We start from a table of 16 crystals that contain vanadium. The columns give the band gap, effective electron mass, minimum optical phonon frequency and effective hole mass, which were obtained from PBEsol calculations run in VASP 6.6.1.

```
crystal        structure  band gap (eV)  electron mass (mₑ)  min. optical phonon at Γ (cm⁻¹)  hole mass (mₑ)
Cs2SrV4O12        P4/mmm            2.6                 2.2                            28.08            2.70
LuVO4             I4_1/a            2.5                 2.1                           112.45            2.00
V2MoO8              Cmm2            0.7                 0.9                          -124.59            1.88
YV2GaO8              I-4            1.8                 3.1                           -50.74            1.73
YV2AlO8              I-4            2.0                 3.1                          -145.34            1.63
VAuO3                R-3            0.4                 2.0                            57.91            1.61
VAlC2             P6_3mc            0.6                 0.6                           116.83            1.29
VFeBi       half-Heusler            0.3                 0.6                           193.19            1.08
VFeSb       half-Heusler            0.3                 0.5                           223.07            1.06
Sr2VAlO6           Fm-3m            1.2                 1.2                           110.03            1.05
VAlS4                I-4            0.6                 0.8                            88.52            0.80
VTl3Se4            I-43m            1.5                 1.3                            30.96            0.78
BiVO4           I4_1/amd            2.5                 1.2                            71.05            0.76
VCu3S4             P-43m            1.0                 1.7                            91.66            0.69
VCu3Se4            P-43m            0.8                 1.5                            77.75            0.55
Na3VSe4            I-43m            0.5                 0.6                            77.25            0.49
```

As a rule, band gap and effective electron mass move together in this table. A larger band gap tends to come with a larger effective electron mass, though not in every case. Compare Sr2VAlO6 and VAuO3. Sr2VAlO6 has the larger band gap, 1.2 eV against 0.4 eV. But its effective electron mass, 1.2 mₑ, is smaller than the 2.0 mₑ of VAuO3. Splitting the table helps here. The 8 crystals that contain oxygen average 2.0 mₑ in effective electron mass, while the rest average 0.9 mₑ.

Look at the signs in the phonon table. Any negative entry is how an imaginary frequency is written, and an imaginary frequency tells us the structure is not stable in this form.